# Calculated elastic constant C12, Debye temperature and Young's modulus of crystals that contain silicon

Calculations with PBE, run in the unnamed plane-wave code, supply the elastic constant C12, Debye temperature and Young's modulus of the 18 crystals that contain silicon in the table.

| crystal | C12 (GPa) | elastic Debye temperature (K) | Young's modulus (GPa) |
|---|---|---|---|
| SiO2 (P4_2/mnm) | 161.8 | 1138.98 | 478.8 |
| Si5GeC4 (I-4) | 74.0 | 891.79 | 327.1 |
| Si2Ge3SnN8 (R-3m) | 120.5 | 810.29 | 403.6 |
| Y2Si3N4O3 (P-42_1m) | 116.2 | 670.10 | 227.9 |
| MgZnSiGeO6 (R3) | 140.2 | 647.85 | 218.9 |
| Mg2HfSiO6 (R3) | 134.3 | 600.07 | 221.9 |
| HfSiO4 (I4_1/amd) | 60.5 | 583.12 | 267.3 |
| Lu2Si3N4O3 (P-42_1m) | 122.7 | 547.98 | 226.4 |
| VCo2Si (Heusler) | 185.1 | 531.86 | 243.4 |
| Mo3Si (Pm-3n) | 140.9 | 516.84 | 331.9 |
| Co3IrSi4 (R3) | 159.3 | 491.73 | 252.3 |
| Zn4SiGeO8 (I-4) | 107.2 | 431.91 | 113.5 |
| LiY2Si2 (P4/mbm) | 39.8 | 423.51 | 116.1 |
| Hf3Si3N8 (P-6) | 151.3 | 369.90 | 120.8 |
| SrSi2 (P4_332) | 46.7 | 349.87 | 78.9 |
| SrAl2GaSi (P-3m1) | 44.3 | 319.06 | 65.9 |
| SiGe4Sn3 (P-43m) | 34.2 | 279.24 | 81.6 |
| BaAl4Si3 (P4/mmm) | 34.2 | 264.42 | 41.3 |

The table shows a tendency for the Young's modulus to increase along with the Debye temperature. Y2Si3N4O3 and Mo3Si run against this trend: Y2Si3N4O3 has the higher Debye temperature (670.10 K against 516.84 K), yet its Young's modulus is lower, 227.9 GPa against 331.9 GPa. The comparison of MgZnSiGeO6 with Co3IrSi4 gives a further counterexample. Here MgZnSiGeO6 has the higher Debye temperature (647.85 K against 491.73 K), and its Young's modulus nonetheless is lower (218.9 GPa against 252.3 GPa). Whether all of these crystals can be made is a question that calculations of this kind do not answer, and some of them exist only on paper.